## Computed density and mean nearest-neighbour distance of crystals of three elements

For 14 crystals of three elements, the density and mean nearest-neighbour distance were calculated with N12 in VASP and collected in the table below.

```
crystal          structure  density (g/cm³)  mean nearest-neighbour distance (Å)
Al3SbAs2              Imm2            4.025                                 2.47
AlIn3N4              P-43m            6.395                                 1.99
InAlN2               P-4m2            5.639                                 1.96
Ca3V2O8               C2/m            3.480                                 1.83
Zn2SeS               I-42d            4.828                                 2.36
Ti5Al4Cu            P4/mmm            4.400                                 2.76
CaSiO3    cubic perovskite            4.325                                 1.92
ScAuO2            P6_3/mmc            8.408                                 2.05
BaMg2As2             P-3m1            4.278                                 2.80
CaPdTe              I4_1md            6.235                                 2.79
BaSiO3    cubic perovskite            6.676                                 2.03
SrTiO3              I4/mcm            5.209                                 2.08
WMo3N4               P-3m1           11.192                                 2.14
InCuSe2              I-42d            5.740                                 2.47
```

- The highest density in the table belonged to WMo3N4 (11.192 g/cm³), the lowest to Ca3V2O8 (3.480 g/cm³).
- Knowing the density of a crystal here gave no clear indication of its mean nearest-neighbour distance.
- Averaged over the 3 crystals that contain nitrogen, the density was 7.742 g/cm³. For the remaining crystals the mean was 5.237 g/cm³.
- A close match in density (5.639 g/cm³ for InAlN2, 5.740 g/cm³ for InCuSe2) did not carry over to the mean nearest-neighbour distance, which was 1.96 Å and 2.47 Å respectively.